This table records the mean nearest-neighbour distance, maximum zone-centre phonon frequency without LO shift and minimum optical phonon frequency obtained for 9 crystals that contain carbon. All values were calculated with PET-OMat-S in UPET 0.3.1.

<table>
<tr><th>crystal</th><th>mean nearest-neighbour distance (Å)</th><th>max. phonon at Γ, no LO shift (cm⁻¹)</th><th>min. optical phonon at Γ (cm⁻¹)</th></tr>
<tr><td>K2PtC2 (P-3m1)</td><td>2.128</td><td>1826</td><td>46</td></tr>
<tr><td>CeB3C3 (R3m)</td><td>1.677</td><td>1259</td><td>−100</td></tr>
<tr><td>Si5Ge3PbC3 (Pm)</td><td>2.090</td><td>801</td><td>37</td></tr>
<tr><td>Mn3In2Re3C2 (Pmmm)</td><td>2.189</td><td>794</td><td>73</td></tr>
<tr><td>SrNb2C2 (P2/m)</td><td>2.240</td><td>793</td><td>103</td></tr>
<tr><td>ZrHf2MoC4 (C2/m)</td><td>2.264</td><td>690</td><td>113</td></tr>
<tr><td>HfNbSiC (R3m)</td><td>2.360</td><td>608</td><td>131</td></tr>
<tr><td>Zr4AlInC2 (P-6m2)</td><td>2.506</td><td>564</td><td>59</td></tr>
<tr><td>Mg4CBr4 (I4/mmm)</td><td>2.589</td><td>465</td><td>80</td></tr>
</table>

As a tendency, the mean nearest-neighbour distance was larger for crystals with a higher minimum optical phonon frequency. SrNb2C2 and Zr4AlInC2 did not follow this tendency. SrNb2C2 had the higher minimum optical phonon frequency of the two (103 cm⁻¹ against 59 cm⁻¹), but its mean nearest-neighbour distance of 2.240 Å was smaller than the 2.506 Å of Zr4AlInC2. ZrHf2MoC4 and Mg4CBr4 formed a further exception: ZrHf2MoC4 had the higher minimum optical phonon frequency of the two (113 cm⁻¹ against 80 cm⁻¹), yet its mean nearest-neighbour distance of 2.264 Å was smaller than the 2.589 Å of Mg4CBr4. The calculated minimum optical phonon frequency was highest for HfNbSiC (131 cm⁻¹) and lowest for CeB3C3 (−100 cm⁻¹).

Imaginary phonon frequencies were listed in the table as negative numbers. Where such a value appeared, the structure was taken to be unstable in this form. Some of these crystals exist only on paper, and calculations of this kind did not establish whether all of them can be made.